For 8 crystals of space group C2/m, the formation energies were calculated with PBE in CP2K, and the results are collected in the table. Unlike the other columns, the mean atomic mass is not calculated but taken from the formula of each crystal.

| crystal | mean atomic mass (u) | formation energy (eV/atom) |
|---|---|---|
| Ta2Nb5P7 | 74.52 | −0.65 |
| Cd4Pd3 | 109.84 | −0.20 |
| ReGe2 | 110.49 | 0.05 |
| LuAlO3 | 49.99 | −3.11 |
| ZrHfH4 | 45.62 | −0.54 |
| Ni3Cu5Pt2 | 88.40 | −0.08 |
| YSc4N5 | 33.88 | −1.91 |
| Zr4Hf2C3N3 | 66.66 | −1.47 |

Crystals with a higher formation energy tend to have a higher mean atomic mass as well. The trend does not hold everywhere. Compared with Zr4Hf2C3N3, ZrHfH4 has a higher formation energy (−0.54 eV/atom against −1.47 eV/atom), but its mean atomic mass is lower (45.62 u against 66.66 u). The formation energy ranges from −3.11 eV/atom for LuAlO3 to 0.05 eV/atom for ReGe2.